The following table covers 12 crystals that contain cobalt. The formation energy, net spin moment per atom and volume per atom given there were calculated in Quantum ESPRESSO with PBE. The column for mean atomic mass requires no calculation, since it follows from the formula.

```
crystal        structure  formation energy (eV/atom)  net moment per atom (μB)  volume per atom (Å³)  mean atomic mass (u)
Co4N               Pm-3m                        0.09                     1.292                  10.3                 49.95
Al2CoNi2Pt          P4mm                       -0.41                     0.261                  12.4                 70.89
Mn3Co2Ni           P-3m1                       -0.02                     2.188                  11.9                 56.90
Li8CoO6           P6_3cm                       -1.69                     0.333                   9.5                 14.03
Co2Cu2N           P4/mmm                        0.40                     0.585                  10.9                 51.79
Co3Cu5              P2/m                        0.15                     0.638                  11.6                 61.82
MnFeCo2             Immm                        0.05                     2.223                  11.6                 57.16
MnCoTe2S2             Pm                       -0.23                     0.285                  18.7                 72.20
Mn2Fe4CoNi          Pmmm                        0.04                     2.149                  11.6                 56.36
Fe2Co3Au3          P-4m2                        0.14                     1.379                  13.9                109.92
Al8Co4Ni2PtRh     I4/mmm                       -0.68                     0.146                  12.4                 54.19
FeCo2SnC          P4/mmm                        0.04                     0.517                  11.5                 60.89
```

Crystals with a larger volume per atom tend, on the whole, to have a higher mean atomic mass as well. For Al8Co4Ni2PtRh and FeCo2SnC the tendency is reversed. The volume per atom is 12.4 Å³ for Al8Co4Ni2PtRh and 11.5 Å³ for FeCo2SnC, while the mean atomic mass is 54.19 u and 60.89 u, so that the mean atomic mass of Al8Co4Ni2PtRh is lower despite its larger volume per atom.

A further exception concerns Mn3Co2Ni and Co3Cu5: Mn3Co2Ni has the larger volume per atom of the two (11.9 Å³ against 11.6 Å³), yet its mean atomic mass is lower than that of Co3Cu5 (56.90 u against 61.82 u). In the table, MnCoTe2S2 has the largest volume per atom and Li8CoO6 the smallest volume per atom, with values of 18.7 Å³ and 9.5 Å³ respectively. I should add that these calculations say nothing about whether every one of these crystals can be made. Some are known only on paper.